We calculated the band gap and maximum atomic spin moment for 10 crystals of three elements and collected the results in the table below. The method was HSE06, and the program was the unnamed code. We did not relax the structures in this step. They had already been relaxed with r2SCAN. Unlike the other columns, the mean atomic mass needed no calculation. We worked it out from the formula.

```
crystal,band gap (eV),max. spin moment of an atom (μB),mean atomic mass (u)
ZrCuF6 (Fm-3m),0.0,0.83,34
Fe2SiGe (P2_1),0.0,2.22,53
Fe2Co3Ge (P-3m1),0.0,3.33,60
TaAlCo2 (Heusler),0.0,1.36,81
FeCo8Ni3 (P-31m),0.0,3.16,59
CrAg2O2 (P-3m1),0.0,2.56,60
HfFePd6 (P4/mmm),0.0,3.91,109
TiVO4 (P2_12_12_1),2.2,0.83,27
NbVO4 (I4_1md),2.3,1.51,35
In2NiF4 (I4/mmm),3.3,1.76,52
```

The 4 crystals that contain iron had a mean maximum atomic spin moment of 3.16 μB. For the other crystals the mean was 1.48 μB. When we sorted the crystals by maximum atomic spin moment, the mean atomic mass mostly rose along with it: where the maximum atomic spin moment was larger, the mean atomic mass was usually higher too. The trend breaks for Fe2SiGe and TaAlCo2. Although the maximum atomic spin moment of Fe2SiGe is larger (2.22 μB, compared with 1.36 μB for TaAlCo2), the mean atomic mass of Fe2SiGe is lower (53 u, compared with 81 u).